## Crystals that contain gallium: calculated volume per atom and density

This screening covered 14 crystals that contain gallium. Their volume per atom and density were computed with SevenNet-0+D3(BJ) in SevenNet 0.13.0 and are collected in the table. The mean atomic mass depends only on the formula, so it is not a result of the calculations.

```
crystal            volume per atom (Å³)  density (g/cm³)  mean atomic mass (u)
GaInTe2 (P6_3mc)                   32.8              5.6                   110
GaCuO2 (Pna2_1)                    11.9              5.8                    41
InGaZnO4 (R3m)                     11.9              6.2                    45
LiGaBr4 (Cmmm)                     25.6              4.3                    66
ZnGa2O4 (spinel)                   10.6              6.0                    38
AlGa3O6 (Cm)                       10.5              5.3                    33
Ga2CuAgO4 (P-6m2)                  11.7              6.7                    47
Al3GaAs2P2 (Pm)                    21.5              3.5                    45
Ga3In2N5 (R3m)                     13.2              6.4                    51
GaInAs2 (P-4m2)                    25.6              5.4                    84
GaBSb2 (P-4m2)                     22.3              6.0                    81
GaAlN2 (R3m)                       11.0              4.7                    31
Al2GaP3 (P3m1)                     20.2              3.0                    36
Al2GaAs2P (Cm)                     21.9              3.8                    51
```

The volume per atom ranges from 10.5 Å³ for AlGa3O6 to 32.8 Å³ for GaInTe2. In this set, a larger volume per atom generally comes with a higher mean atomic mass, although the relation is not strict. Compare Al2GaP3 and Ga2CuAgO4. The volume per atom of Al2GaP3 (20.2 Å³) is larger than that of Ga2CuAgO4 (11.7 Å³), but the mean atomic mass of Al2GaP3 (36 u) is lower than that of Ga2CuAgO4 (47 u). Averaged over the 5 crystals that contain oxygen, the volume per atom is 11.3 Å³. For the remaining crystals the mean is 21.6 Å³.